The elastic constant C11 and shear modulus of 17 crystals of space group R3m were computed at the MACE-MPA-0 level with MACE 0.3.16. The table below collects the results.

\begin{tabular}{lrr}
\hline
crystal & C11 (GPa) & shear modulus (GPa) \\
\hline
HfTi6C2N5 & 489.51 & 174.9 \\
Ta2NbCo9 & 401.45 & 101.7 \\
SrTiO3 & 271.51 & 63.6 \\
HfWSnC & 253.94 & 63.4 \\
Zn6CdO7 & 178.52 & 35.6 \\
Al2In3As2P3 & 118.24 & 28.3 \\
Al3Ga2Sb2As3 & 102.44 & 27.6 \\
MgBe3Te2S2 & 90.53 & 27.6 \\
GaInSbAs & 83.87 & 22.3 \\
SrZrAg2Sn2 & 93.87 & 22.2 \\
NaScPBr & 77.53 & 20.2 \\
LiAgO & 86.60 & 18.6 \\
Zn4CdHg3Se8 & 71.16 & 16.6 \\
InBSb2 & 51.40 & 14.4 \\
In4BiSbP2 & 69.02 & 14.1 \\
LiAu2Sn2Pb & 67.01 & 13.2 \\
CoPdRu2Si8 & 170.96 & 11.0 \\
\hline
\end{tabular}

As a tendency, the elastic constant C11 was higher for crystals with a higher shear modulus. GaInSbAs and CoPdRu2Si8 did not follow this tendency. GaInSbAs had the higher shear modulus of the two (22.3 GPa against 11.0 GPa), but its elastic constant C11 of 83.87 GPa was lower than the 170.96 GPa of CoPdRu2Si8. HfTi6C2N5 had the highest shear modulus in the table (174.9 GPa), and CoPdRu2Si8 had the lowest shear modulus (11.0 GPa).